**The maximum zone-centre phonon frequency without LO shift and degree of spin polarisation near the Fermi level of crystals of two elements**

Using GPAW 26.7.0 with r2SCAN, the maximum zone-centre phonon frequency without LO shift and degree of spin polarisation near the Fermi level were calculated for 10 crystals of two elements, and the results are gathered in the table.

<table>
<tr><th>crystal</th><th>max. phonon at Γ, no LO shift (cm⁻¹)</th><th>degree of spin polarisation (%)</th></tr>
<tr><td>Al2Co (CdI2 type)</td><td>357.9</td><td>26.69</td></tr>
<tr><td>GaCo (CsCl type)</td><td>244.2</td><td>45.35</td></tr>
<tr><td>ZrCo (CsCl type)</td><td>192.5</td><td>57.22</td></tr>
<tr><td>AlCo (CsCl type)</td><td>350.6</td><td>57.59</td></tr>
<tr><td>CoPt (P4/mmm)</td><td>209.2</td><td>60.28</td></tr>
<tr><td>Co2Pd (CdI2 type)</td><td>286.9</td><td>64.70</td></tr>
<tr><td>VCo (CsCl type)</td><td>233.1</td><td>69.13</td></tr>
<tr><td>Co3Pt (Cu3Au type)</td><td>222.7</td><td>73.76</td></tr>
<tr><td>Ni3Au (Cu3Au type)</td><td>250.9</td><td>78.73</td></tr>
<tr><td>MnCo (CsCl type)</td><td>277.1</td><td>87.10</td></tr>
</table>

We find no consistent pattern linking the maximum zone-centre phonon frequency without LO shift to the degree of spin polarisation near the Fermi level in this table. At one end of the range sits MnCo, with a degree of spin polarisation near the Fermi level of 87.10 %. At the other end is Al2Co, with 26.69 %.